### Results for crystals of space group P2_1/c that contain oxygen: band gap, density, lattice parameter b and transverse speed of sound

The table covers 11 crystals of space group P2_1/c that contain oxygen. Its columns give the band gap, density, lattice parameter b and transverse speed of sound. Every value comes from a calculation with PBEsol in VASP.

```json
[
  {"crystal": "KAgO2", "band gap (eV)": 0.5, "density (g/cm³)": 4.94, "b (Å)": 3.723, "transverse speed of sound (km/s)": 2.38},
  {"crystal": "KAuO2", "band gap (eV)": 0.9, "density (g/cm³)": 6.97, "b (Å)": 4.030, "transverse speed of sound (km/s)": 1.85},
  {"crystal": "TiO2", "band gap (eV)": 2.2, "density (g/cm³)": 4.62, "b (Å)": 4.867, "transverse speed of sound (km/s)": 4.71},
  {"crystal": "BaLa2ZrO6", "band gap (eV)": 2.3, "density (g/cm³)": 5.96, "b (Å)": 5.531, "transverse speed of sound (km/s)": 2.69},
  {"crystal": "HfGeO4", "band gap (eV)": 2.6, "density (g/cm³)": 8.05, "b (Å)": 4.633, "transverse speed of sound (km/s)": 3.74},
  {"crystal": "SrMgO4", "band gap (eV)": 2.6, "density (g/cm³)": 4.09, "b (Å)": 4.937, "transverse speed of sound (km/s)": 3.44},
  {"crystal": "CaMgO4", "band gap (eV)": 3.4, "density (g/cm³)": 3.22, "b (Å)": 5.013, "transverse speed of sound (km/s)": 3.64},
  {"crystal": "ZrO2", "band gap (eV)": 3.6, "density (g/cm³)": 5.86, "b (Å)": 5.215, "transverse speed of sound (km/s)": 3.93},
  {"crystal": "HfO2", "band gap (eV)": 4.0, "density (g/cm³)": 10.33, "b (Å)": 5.157, "transverse speed of sound (km/s)": 3.19},
  {"crystal": "BaZrAl2O6", "band gap (eV)": 4.0, "density (g/cm³)": 4.62, "b (Å)": 5.195, "transverse speed of sound (km/s)": 3.84},
  {"crystal": "RbHSO4", "band gap (eV)": 5.6, "density (g/cm³)": 2.96, "b (Å)": 5.699, "transverse speed of sound (km/s)": 1.57}
]
```

The band gap and the transverse speed of sound are not clearly related here. The series TiO2 4.71 km/s, ZrO2 3.93 km/s, HfO2 3.19 km/s replaces one element by the next one down its group. The transverse speed of sound drops with every replacement.